# Values of formation energies for crystals that contain tellurium

We calculated formation energies for 8 crystals that contain tellurium. The method was PBE and the program was CP2K 2026.2. The results are collected in the table below. One column needs no calculation at all. The mean atomic mass comes straight from the chemical formula.

\begin{tabular}{lrr}
\hline
crystal & formation energy (eV/atom) & mean atomic mass (u) \\
\hline
SnBi2Te2S2 (I-4m2) & -0.1436 & 122.3 \\
HgZnTe2 (P3m1) & -0.2997 & 130.3 \\
PdSbTe (P2\_13) & -0.3146 & 118.6 \\
Sn4TeSe3 (Pm-3m) & -0.3684 & 104.9 \\
Cd4Sn2TeSeS4 (Amm2) & -0.4315 & 85.2 \\
Cd6TeSe5 (P3m1) & -0.6014 & 99.7 \\
MoTeSeO9 (Amm2) & -0.6627 & 37.2 \\
HgPb2TeO6 (Fm-3m) & -0.6639 & 83.9 \\
\hline
\end{tabular}

- On the whole, a higher formation energy goes with a higher mean atomic mass in this table. A few crystals may not follow this.
- Not every pair fits. Compare SnBi2Te2S2 (formation energy -0.1436 eV/atom, mean atomic mass 122.3 u) with HgZnTe2 (formation energy -0.2997 eV/atom, mean atomic mass 130.3 u). The formation energy is higher for SnBi2Te2S2, and yet the mean atomic mass is lower.
- It helps to look at a subset. Among the crystals, 3 contain tin. Their mean formation energy is -0.3145 eV/atom, against -0.5085 eV/atom for the remaining ones.